A look at crystals that contain nitrogen through their band gaps

Using GPAW and the PBEsol+D3(BJ) method, we computed the band gaps for 11 crystals that contain nitrogen, and the table gathers them in one place. The atomic positions and cell shapes come from an earlier relaxation with r2SCAN+D3(BJ), a different method from the one used for the values themselves. The mean atomic mass was not computed in the calculations but derived from the formula.

| crystal | structure | band gap (eV) | mean atomic mass (u) |
|---|---|---|---|
| B2PN | P3m1 | 0.0 | 16.65 |
| SiCN2 | Pmn2_1 | 1.5 | 17.03 |
| GaB4As2N3 | Cm | 0.6 | 30.48 |
| AlB5N6 | P-62m | 3.8 | 13.76 |
| AlB4Sb2N3 | Cm | 0.0 | 35.58 |
| Al3B3SbN5 | Cm | 0.0 | 25.43 |
| GaN5O14 | I-4 | 1.3 | 18.19 |
| H4CSN2 | Pnma | 3.2 | 9.51 |
| AlB4P2N3 | Cm | 0.7 | 17.42 |
| AlB3As2N6 | P3m1 | 0.0 | 24.44 |
| InB2SbN2 | P3m1 | 0.0 | 47.70 |

If we separate the 3 crystals that contain antimony from the rest, the mean band gap comes to 0.0 eV for that group and 1.4 eV for the others. As a rule of thumb, the band gap runs against the mean atomic mass here. A crystal whose mean atomic mass is higher mostly has a band gap that is smaller. One exception is GaB4As2N3. Its mean atomic mass of 30.48 u is higher than the 16.65 u of B2PN, but its band gap, at 0.6 eV, is larger than that of B2PN, at 0.0 eV.